**Computed change in volume per atom and substitution energy for iridium-doped crystals**

We consider 15 iridium-doped crystals. Their change in volume per atom and substitution energy were calculated at the SevenNet-0 level with SevenNet 0.13.0 and are listed in the table.

| crystal | crystal structure | defect | change in volume (%) | substitution energy (eV) |
|---|---|---|---|---|
| Ti | hcp | Ir-doped, cell of 36 atoms | -1.4 | -2.4 |
| CdS | zinc blende | Ir-doped, cell of 32 atoms | -1.3 | 2.1 |
| Ta2O5 | C2/c | Ir-doped, cell of 28 atoms | -0.7 | 8.3 |
| CoNiPt | P3m1 | Ir-doped, cell of 27 atoms | -0.5 | 0.0 |
| AlPt | P2_13 | Ir-doped, cell of 32 atoms | -0.3 | 0.1 |
| BaPtSi3 | I4mm | Ir-doped, cell of 25 atoms | -0.2 | 0.3 |
| FeRh | CsCl type | Ir-doped, cell of 32 atoms | -0.1 | 0.1 |
| Al2Pt | antifluorite | Ir-doped, cell of 24 atoms | 0.0 | 0.6 |
| Os | hcp | Ir-doped, cell of 36 atoms | 0.1 | 0.0 |
| Ru | hcp | Ir-doped, cell of 36 atoms | 0.2 | 0.0 |
| ZrCo2 | cubic Laves | Ir-doped, cell of 24 atoms | 1.2 | -0.7 |
| Si2N2O | Cmc2_1 | Ir-doped, cell of 60 atoms | 1.2 | 7.3 |
| TiCo2 | cubic Laves | Ir-doped, cell of 24 atoms | 1.8 | -0.5 |
| Co4NiSi10 | C2/m | Ir-doped, cell of 30 atoms | 2.4 | 0.2 |
| FeAs2 | Pnnm | Ir-doped, cell of 24 atoms | 2.7 | -0.4 |

No systematic connection between the substitution energy and the change in volume per atom is apparent in these results. Of all entries, Ir-doped Ta2O5 shows the highest substitution energy and Ir-doped Ti the lowest, at 8.3 eV and -2.4 eV respectively.

The defects are neutral, and their energies are given for atoms exchanged with the pure elements.